### Point defects in crystals that contain mercury: distance to the site's neighbours and change in volume per atom

This entry holds the distance to the site's neighbours and change in volume per atom of 6 point defects in crystals that contain mercury, as calculated with optB88-vdW in SIESTA 5.4.2.

| crystal | crystal structure | defect | mean distance to neighbours (Å) | change in volume (%) |
|---|---|---|---|---|
| Mg2ZnHgO4 | Pmmm | 12.5% Sb, +1% biaxial strain in the (100) plane | 2.40 | 2.8 |
| HgSe | P3_221 | Te-doped, cell of 24 atoms | 2.78 | 1.7 |
| Hg2TeS | P-4m2 | As-doped, −0.5% biaxial strain in the (001) plane, cell of 32 atoms | 2.62 | 0.4 |
| ZnCdHgS3 | P3m1 | Cu-doped, +2% biaxial strain in the (0001) plane, cell of 24 atoms | 2.41 | -0.7 |
| CdHgS2 | R3m | Zn-doped, cell of 28 atoms | 2.36 | -1.9 |
| HgCN2 | P2_1/c | 25% Zn | 2.10 | -7.6 |

Of all entries, Mg2ZnHgO4 with 12.5% Sb shows the largest change in volume per atom (2.8 %) and HgCN2 with 25% Zn the smallest (-7.6 %). There is a tendency for change in volume per atom and distance to the site's neighbours to go up together, with some exceptions. Compare Mg2ZnHgO4 with 12.5% Sb and As-doped Hg2TeS: change in volume per atom 2.8 % and 0.4 %, distance to the site's neighbours 2.40 Å and 2.62 Å. Here the crystal with the larger change in volume per atom has the smaller distance to the site's neighbours, against the trend.